Crystals that contain titanium: densities

For 10 crystals that contain titanium, we calculated densities with PBEsol, using GPAW. The results are given in the following table. Unlike the other columns, the mean atomic mass is taken from the formula and not from the calculations.

```
crystal,structure,density (g/cm³),mean atomic mass (u)
Ti2ZnCuSi4,P-4m2,5.1,42.1
Ti2Mo2CN,I-4m2,7.0,52.3
Sr2ZrTiO6,P4/mbm,5.4,41.0
HfTi2NiSi4,Pm,6.2,55.7
TiNbGe,P-62m,7.3,71.1
HfTiSn2O8,Imm2,6.9,49.3
CdTiO3,Imma,6.3,41.7
Ti2C,Fd-3m,4.6,35.9
HfTiC2,P3m1,7.8,62.6
Ti2NbAl12Mo,Pmmm,4.1,38.0
```

The density ranges from 4.1 g/cm³ for Ti2NbAl12Mo to 7.8 g/cm³ for HfTiC2. There is a general tendency for the density to be higher in crystals whose mean atomic mass is higher. Against this trend, HfTi2NiSi4 has a higher mean atomic mass than HfTiSn2O8 (55.7 u versus 49.3 u), and still the density of HfTi2NiSi4 is lower: 6.2 g/cm³ against 6.9 g/cm³. Since density equals mean atomic mass over volume per atom, HfTi2NiSi4 can be less dense than HfTiSn2O8 despite its heavier atoms. This is the case here, because each atom of HfTi2NiSi4 occupies 14.83 Å³ against 11.83 Å³ for HfTiSn2O8. Crystals that contain hafnium, of which there are 3, show a mean density of 7.0 g/cm³, while the other crystals average 5.7 g/cm³. Calculations of this kind do not show whether all of these crystals can be made, and some of them exist only on paper.